Summary of calculated mean nearest-neighbour distance and minimum direct gap in films with (11-20) faces

This table covers 18 films with (11-20) faces. The mean nearest-neighbour distance and minimum direct gap shown for each were computed with PBEsol, and the runs were done in VASP.

\begin{tabular}{lrrrr}
\hline
crystal & crystal structure & film & mean nearest-neighbour distance (Å) & minimum direct gap (eV) \\
\hline
AlB2N3(11-20) & P3m1 & 4.1 Å & 1.540 & 0.88 \\
Zn2Cd2S3O(11-20) & – & 8 Å, O at the surface & 2.154 & 1.78 \\
AgSbTe2(11-20) & R-3m & 4.3 Å & 2.700 & 0.74 \\
GaInAs2(11-20) & R3m & 8.3 Å & 2.488 & 1.01 \\
Al2InBP4(11-20) & P3m1 & 9.4 Å & 2.214 & 0.89 \\
CdSiN2(11-20) & R3m & 4.7 Å & 1.808 & 0.93 \\
Hf2NiPtSn2(11-20) & R3m & 4.4 Å & 2.517 & 0.32 \\
Al2GaN3(11-20) & P-3m1 & 5.8 Å & 1.917 & 0.22 \\
Zn3SeS2(11-20) & P3m1 & 3.9 Å & 2.264 & 2.71 \\
ZnS(11-20) & wurtzite & 9.5 Å & 2.277 & 2.62 \\
SrCaF4(11-20) & R-3m & 5.9 Å & 2.327 & 5.39 \\
AlGaAsN(11-20) & R3m & 3.5 Å & 1.967 & 2.21 \\
Sc3InN4(11-20) & R-3m & 8.0 Å & 2.142 & 0.54 \\
SrHfSb2(11-20) & R-3m & 4.2 Å & 2.912 & 0.87 \\
CdTe(11-20) & wurtzite & 6.9 Å & 2.765 & 1.85 \\
MgZn3O4(11-20) & P3m1 & 6.5 Å & 1.905 & 1.79 \\
AlGaHgO4(11-20) & R3m & 6.3 Å & 1.880 & 1.72 \\
MgZnCdO3(11-20) & P3m1 & 4.6 Å & 1.928 & 1.19 \\
\hline
\end{tabular}

Of all the crystals listed, SrHfSb2(11-20) has the largest mean nearest-neighbour distance (2.912 Å) and AlB2N3(11-20) the smallest (1.540 Å). Across the table, the minimum direct gap does not follow the mean nearest-neighbour distance in any obvious way.